The following table summarises calculated minimum direct gaps for 10 crystals of four elements, obtained with PBE in GPAW 26.7.0. The mean atomic mass listed in the table is obtained from the formula, not from the calculations.

```
crystal	structure	mean atomic mass (u)	minimum direct gap (eV)
Li2ZnCdP2	R3m	42	0.870
Ba2YNbO6	P4/mmm	55	0.216
LuBi2ClO4	P4/mmm	87	1.617
Y2TaAsO8	Cm	47	3.170
HgPb2TeO6	Fm-3m	84	0.244
ZnCd2Se2S	Imm2	80	0.688
Sc2GeTe2S2	I-4m2	69	0.632
Al3GaIn2N6	P3m1	39	0.800
ScPb2SbO6	Fm-3m	68	2.694
KZrAuS3	Cmcm	71	0.673
```

At 3.170 eV, the minimum direct gap of Y2TaAsO8 is largest among these crystals, and at 0.216 eV, that of Ba2YNbO6 is smallest. No clear relation between the minimum direct gap and the mean atomic mass is apparent in this table.